**Crystals of space group Cm compared by density and longitudinal speed of sound**

Using SevenNet-0 in SevenNet, we obtained the density and longitudinal speed of sound of 17 crystals of space group Cm. The table shows them.

```
crystal,density (g/cm³),longitudinal speed of sound (km/s)
Ga2In2SbP3,4.740,3.98
Hf8C3N3,12.864,5.01
CaMg2CdSe4,3.605,4.03
NaYSeS,3.763,4.33
Ga6SbAsP4,4.560,4.77
La2LuY3O9,6.441,5.37
In2GeSnO7,5.600,5.17
LaY5Al2O12,4.997,6.38
Cu4SiGeTe6,5.728,3.27
Li7AgO4,3.152,6.00
Al3InSn2O8,4.799,4.68
MgIn2Cd2SiO8,5.725,5.54
Al3SbAs2,3.832,4.95
LuAlGaInO6,6.701,5.23
Ni3Sn2Bi2,9.963,3.30
Ge3SnPb3C,6.962,2.81
MgZnCd4O6,5.750,4.80
```

The density is highest for Hf8C3N3, at 12.864 g/cm³, and lowest for Li7AgO4, at 3.152 g/cm³. In this table, longitudinal speed of sound and density show no clear relation.